Calculated outward shift of the neighbours, density of states near the Fermi level and maximum shift of a host atom for 13 point defects in crystals that contain titanium. Method r2SCAN, program VASP.

| crystal | crystal structure | defect | mean outward shift of neighbours (Å) | DOS within 0.4 eV of the Fermi level (states/eV per atom) | max. shift of a host atom (Å) |
|---|---|---|---|---|---|
| Ti2Ta2NbVC6 | Amm2 | C vacancy (site 2 of 6), cell of 23 atoms | 0.1 | 0.352 | 0.155 |
| HfTiTa2Si8 | Pm | Ta-on-Si antisite (site 3 of 8), cell of 24 atoms | 0.1 | 0.401 | 0.240 |
| Ti3V2Si3 | P6_3/mcm | Ti-on-V antisite, cell of 32 atoms | 0.0 | 0.610 | 0.042 |
| TiPd5Si | P4/mmm | Pd-on-Ti antisite, cell of 28 atoms | 0.0 | 0.341 | 0.053 |
| Ti4AlGeC2 | P-6m2 | Al-on-Ti antisite (site 1 of 2), cell of 32 atoms | 0.0 | 0.365 | 0.022 |
| TiNbAl2Ru4 | P4/mmm | Ti-on-Al antisite (site 2 of 2), cell of 32 atoms | 0.0 | 0.494 | 0.037 |
| ZrTi3N4 | Pm-3m | Zr vacancy, cell of 31 atoms | 0.0 | 0.400 | 0.121 |
| TiBe12 | I4/mmm | Be vacancy (10-fold site), cell of 25 atoms | 0.0 | 0.207 | 0.078 |
| TiNbO4 | Pmma | Ti-on-Nb antisite, cell of 24 atoms | 0.0 | 0.568 | 0.068 |
| TiPt | Pmma | Ti vacancy, cell of 31 atoms | -0.1 | 0.893 | 0.309 |
| ZrHf2TiSi8 | C222 | Hf vacancy, cell of 23 atoms | -0.1 | 0.406 | 0.241 |
| TiIr2WO8 | Cmm2 | O vacancy (site 4 of 4), cell of 23 atoms | -0.1 | 0.061 | 0.353 |
| HfTi2NbO8 | Pmmm | O vacancy (next to 2 Nb and 1 Ti), cell of 35 atoms | -0.1 | 0.219 | 0.228 |

The Ti vacancy in TiPt has the highest density of states near the Fermi level in the table, 0.893 states/eV per atom. The O vacancy in TiIr2WO8 has the lowest, 0.061 states/eV per atom. In this set, density of states near the Fermi level does not follow maximum shift of a host atom in any clear way.